# Films with (11-20) faces with their computed net spin moment per atom and work function

The table below lists the net spin moment per atom and work function of 8 films with (11-20) faces. All values were calculated with LDA in SIESTA. Structures were relaxed with PBE first, and the properties were then calculated on those fixed structures with a different method.

```
crystal         crystal structure   film  net moment per atom (μB)  work function (eV)
NaCrSe2(11-20)               R-3m  5.7 Å                       0.8               4.184
CoPd(11-20)                  R-3m  8.0 Å                       1.1               4.760
FeSe(11-20)             NiAs type  3.8 Å                       1.8               5.451
MgNiO2(11-20)                R-3m  6.0 Å                       0.5               4.376
CrSi(11-20)              P6_3/mmc  4.2 Å                       1.0               4.951
MnAlNi(11-20)            P6_3/mmc  4.1 Å                       1.2               4.674
NaCrSeS(11-20)                R3m  7.4 Å                       0.8               4.097
Ni2Cu(11-20)            CdI2 type  5.0 Å                       0.4               4.388
```

At 5.451 eV, FeSe(11-20) tops the table in work function, while NaCrSeS(11-20) sits at the bottom with 4.097 eV. By and large, the net spin moment per atom and the work function rise together here: where the net spin moment per atom is larger, the work function is usually larger too. A case that breaks the pattern is NaCrSeS(11-20). Its net spin moment per atom of 0.8 μB is larger than the 0.4 μB of Ni2Cu(11-20), and yet its work function, at 4.097 eV, is smaller than the 4.388 eV of Ni2Cu(11-20).